The table below lists the density of states near the Fermi level, distance to the site's neighbours and change in volume per atom of 15 point defects in crystals that contain tin. All values were calculated with PBE using SIESTA.

```
crystal    crystal structure                                              defect  DOS within 0.4 eV of the Fermi level (states/eV per atom)  mean distance to neighbours (Å)  change in volume (%)
SnGeSiC                 P3m1                                             11.1% N                                                      0.122                           1.8617                  0.48
SiSn                   I-4m2                                             16.7% B                                                      0.215                           2.1546                 -6.93
Ni3Sn2S2                R-3m                                               25% P                                                      0.566                           2.2068                 -1.22
SiGe2Sn                   Pm                                            16.7% As                                                      0.195                           2.6035                  1.32
LaCu2Sn2              P4/nmm                                            12.5% Sb                                                      0.336                           2.6393                 -0.16
Si6SnC                   R3m                          Sb-doped, cell of 32 atoms                                                      0.125                           2.7403                  5.18
Ni3Cu3Sn2              P-6m2                                            11.1% Ag                                                      0.577                           2.7557                  2.02
Cu3PtSn4                P2/m                                            16.7% Zn                                                      0.388                           2.7681                  1.80
CuAuSn2                 P3m1                                            5.56% In                                                      0.336                           2.7911                 -0.26
CuAu5Sn6               P-3m1                                            6.67% Pd                                                      0.352                           2.8342                 -0.86
Cu3Ag3Sn2               Pmm2                                            8.33% Au                                                      0.272                           2.9329                  0.16
Au5Sn                    R32                          In-doped, cell of 24 atoms                                                      0.303                           2.9711                 -0.30
Ag3Sn                   Pmmn                                            12.5% In                                                      0.277                           3.0253                 -0.34
LaAuSn                P6_3mc  8.33% Li, +1.2% biaxial strain in the (0001) plane                                                      0.226                           3.0663                 -0.02
Cd6SnSb               P4/mmm                                            16.7% Pb                                                      0.430                           3.3188                  4.37
```

No clear relation between the change in volume per atom and the distance to the site's neighbours can be discerned in this table.